### Computed maximum zone-centre phonon frequency without LO shift and Young's modulus for crystals that contain silver

This table brings together 18 crystals that contain silver and reports their maximum zone-centre phonon frequency without LO shift and Young's modulus, which we compute with MACE-MPA-0+D3(BJ) in MACE.

| crystal | max. phonon at Γ, no LO shift (cm⁻¹) | Young's modulus (GPa) |
|---|---|---|
| AgI (wurtzite) | 124.90 | 12.0 |
| AgBiAsI (R3m) | 149.86 | 23.8 |
| InAgI2Br2 (P2/m) | 185.51 | 21.5 |
| InAgSe2 (P-4m2) | 197.67 | 23.9 |
| InCdAgSe3 (Cm) | 209.54 | 27.5 |
| LiAgCl2 (P4/mmm) | 212.87 | 33.9 |
| CuAgSe (Cmcm) | 238.78 | 43.7 |
| NbAg3Te3Se (R3m) | 256.10 | 31.4 |
| AlCd2AgTe4 (I-42m) | 287.42 | 33.1 |
| Ag2HgSiTe4 (I-42m) | 318.22 | 28.6 |
| Ag2HgSiTe3Se (Cm) | 350.57 | 27.2 |
| Al2CuAgSe4 (I-4) | 358.72 | 50.3 |
| Al5AgSe8 (F-43m) | 363.23 | 58.6 |
| CsAgO (Cmcm) | 499.69 | 19.1 |
| ScAgPt3O8 (R3m) | 585.99 | 85.2 |
| TaAgN2 (R-3m) | 645.91 | 178.3 |
| AlInAg2O4 (P-6m2) | 647.74 | 127.5 |
| SrAgPO4 (Cmcm) | 1008.65 | 61.2 |

At the top of the range in maximum zone-centre phonon frequency without LO shift stands SrAgPO4 with 1008.65 cm⁻¹. At the bottom stands AgI with 124.90 cm⁻¹. Crystals with a higher maximum zone-centre phonon frequency without LO shift tend to have a higher Young's modulus as well. One exception involves CsAgO and LiAgCl2. Although CsAgO has the higher maximum zone-centre phonon frequency without LO shift, with 499.69 cm⁻¹ against 212.87 cm⁻¹, its Young's modulus of 19.1 GPa is lower than that of LiAgCl2, 33.9 GPa. Another pair runs against the tendency. Although Ag2HgSiTe3Se shows the higher maximum zone-centre phonon frequency without LO shift (350.57 cm⁻¹, compared with 238.78 cm⁻¹ for CuAgSe), its Young's modulus of 27.2 GPa is lower than that of CuAgSe (43.7 GPa). The 4 crystals that contain oxygen have a mean maximum zone-centre phonon frequency without LO shift of 685.52 cm⁻¹, the others one of 278.52 cm⁻¹.

The calculations say nothing about whether each of these crystals can be made, and some remain purely on paper.